### Calculated values of band gap, electron affinity and ionisation energy across films that contain tin

For 13 films that contain tin, we calculated the band gap, electron affinity and ionisation energy with PBE+D3(BJ), using GPAW, and the results are collected in the table below. Before these calculations, the structures had been relaxed with PBEsol.

```
crystal             crystal structure                     film  band gap (eV)  electron affinity (eV)  ionisation energy (eV)
SnO2(100)                      rutile                   11.9 Å           1.35                    6.47                    7.82
GeSnO4(100)                         –   10 Å, O at the surface           0.56                    7.06                    7.62
Na2CdSnS4(001)                  I-42m                    6.6 Å           0.69                    5.76                    6.45
GeSn(11-20)                  wurtzite          4.3 Å, H-capped           2.40                    2.92                    5.32
Mg10Zn3Sn2O15(100)                  –  13 Å, Sn at the surface           0.93                    4.22                    5.15
SnC(11-20)                   wurtzite          5.3 Å, H-capped           3.13                    1.81                    4.94
SiGe2Sn(11-20)                    R3m          4.1 Å, H-capped           1.98                    2.88                    4.86
MgSnO2(010)                    P2_1/m                    3.5 Å           1.71                    2.98                    4.68
CdSnBiSb(11-20)                   R3m                    4.7 Å           0.62                    3.90                    4.52
SnGeSiC(11-20)                   P3m1                    7.4 Å           0.31                    4.19                    4.50
Sn2PbO3(010)                   P2_1/m                    7.9 Å           0.98                    3.42                    4.40
Ge3Sn(11-20)                      R3m          8.3 Å, H-capped           0.84                    3.51                    4.35
ZnSnBi2(11-20)                    R3m                    4.6 Å           0.38                    3.86                    4.24
```

Crystals with a larger electron affinity tend to have a smaller band gap. Compare SnO2(100) with ZnSnBi2(11-20). The electron affinity is larger for SnO2(100) (6.47 eV against 3.86 eV), but the band gap of SnO2(100) is larger (1.35 eV against 0.38 eV). The largest band gap in the table belongs to SnC(11-20) (3.13 eV), and the smallest belongs to SnGeSiC(11-20) (0.31 eV).